Numerical results for crystals that contain indium: density and volume per atom

Calculations with PET-OMAD-S in UPET 0.3.1 gave the density and volume per atom of 11 crystals that contain indium, which the table reports. The mean atomic mass follows from the chemical formula and is not a result of the calculations.

```
crystal            mean atomic mass (u)  density (g/cm³)  volume per atom (Å³)
Sc4Ga3InN8 (P2/m)                    38            5.885                 10.86
Y3AlIn2N6 (P4mm)                     51            6.491                 12.95
VInC2 (P6_3mc)                       47            5.800                 13.58
Y3InN4 (Pm-3m)                       55            6.500                 13.97
InNi2Sn (Heusler)                    88            9.629                 15.13
InS (rock salt)                      73            5.552                 21.97
LiMgIn2 (F-43m)                      65            4.918                 22.02
InCuSeS (P3m1)                       72            5.324                 22.57
In5CuSe8 (F-43m)                     91            6.012                 25.04
In4Sn (C2/m)                        116            7.448                 25.77
GaIn3Te4 (I422)                     116            6.523                 29.42
```

GaIn3Te4 shows the largest volume per atom in the table, 29.42 Å³. The smallest volume per atom, 10.86 Å³, belongs to Sc4Ga3InN8. Across the table, the mean atomic mass mostly increases with the volume per atom. LiMgIn2 and InNi2Sn depart from this tendency. The volume per atom of LiMgIn2 is larger (22.02 Å³ against 15.13 Å³), but its mean atomic mass is lower (65 u against 88 u). The 3 crystals that contain nitrogen have a mean volume per atom of 12.59 Å³, the others a mean of 21.94 Å³.